Surface energy, density of states near the Fermi level and mean nearest-neighbour distance of films with (100) faces that contain silicon

I calculated the surface energy, density of states near the Fermi level and mean nearest-neighbour distance of 8 films with (100) faces that contain silicon with r2SCAN in VASP, and the table below lists the results.

| crystal | crystal structure | film | surface energy (J/m²) | DOS within 0.2 eV of the Fermi level (states/eV per atom) | mean nearest-neighbour distance (Å) |
|---|---|---|---|---|---|
| NiSi(100) | Pmmn | 5.9 Å | 1.619 | 0.35 | 2.290 |
| CoNiSi4(100) | Pmmn | 7.5 Å | 1.719 | 0.40 | 2.300 |
| Si3GeC2(100) | I-4m2 | 9.7 Å | 1.183 | 0.14 | 1.951 |
| HfSi(100) | Pnma | 3.4 Å | 2.559 | 0.80 | 2.525 |
| HfVSi(100) | P4/nmm | 7.2 Å | 2.780 | 0.81 | 2.556 |
| W2MoSi6(100) | Fmmm | 9.1 Å | 2.378 | 0.44 | 2.520 |
| TiSi(100) | Pnma | 9.7 Å | 2.469 | 0.50 | 2.452 |
| TaWMoSi6(100) | Fmm2 | 6.8 Å | 2.306 | 0.73 | 2.547 |

On the whole the mean nearest-neighbour distance goes up with the density of states near the Fermi level, with some exceptions. I note HfSi(100) as an exception. Against TaWMoSi6(100), it has the higher density of states near the Fermi level (0.80 states/eV per atom against 0.73 states/eV per atom), while its mean nearest-neighbour distance is smaller (2.525 Å against 2.547 Å). HfVSi(100) has the largest mean nearest-neighbour distance in the table (2.556 Å), and Si3GeC2(100) has the smallest mean nearest-neighbour distance (1.951 Å).